# Comparing change in volume per atom, distance to the site's neighbours and substitution energy across point defects in crystals that contain phosphorus

Below, the table shows the change in volume per atom, distance to the site's neighbours and substitution energy of 11 point defects in crystals that contain phosphorus, as we calculate them with SevenNet-0 in SevenNet 0.13.0.

| crystal | crystal structure | defect | change in volume (%) | mean distance to neighbours (Å) | substitution energy (eV) |
|---|---|---|---|---|---|
| AlGa2In2P5 | R3m | Ti-doped, cell of 30 atoms | -1.29 | 2.378 | -1.0 |
| La2PN | R-3m | Pr-doped, cell of 28 atoms | -0.33 | 2.815 | 0.1 |
| GaP | zinc blende | Re-doped, cell of 32 atoms | -0.32 | 2.272 | 1.8 |
| AlGa2P3 | P3m1 | Ge-doped, cell of 24 atoms | 0.09 | 2.416 | 0.8 |
| TaNb3P4 | Pmm2 | Zr-doped, −1.2% biaxial strain in the (010) plane, cell of 32 atoms | 0.57 | 2.598 | -0.4 |
| KMgP | P4/nmm | Ba-doped, cell of 24 atoms | 0.60 | 3.615 | -1.0 |
| GaInSbP | P3m1 | Pb-doped, cell of 36 atoms | 0.65 | 2.885 | 0.7 |
| Al2AsP | P-4m2 | Ge-doped, cell of 32 atoms | 0.90 | 2.467 | 1.4 |
| Ga5As4P | R3m | Sn-doped, cell of 30 atoms | 1.17 | 2.580 | 1.0 |
| AlP | wurtzite | Pb-doped, cell of 36 atoms | 2.45 | 2.673 | 2.3 |
| Sc2PCl3 | P4/mmm | Pb-doped, cell of 24 atoms | 4.54 | 2.754 | 4.2 |

As a rule, the table shows a larger change in volume per atom for crystals whose substitution energy is higher. Re-doped GaP does not follow this trend. Its substitution energy is higher than that of Pb-doped GaInSbP (1.8 eV against 0.7 eV), but its change in volume per atom is smaller (-0.32 % against 0.65 %).

I treat the defects as neutral and give their energies for atoms exchanged with the pure elements.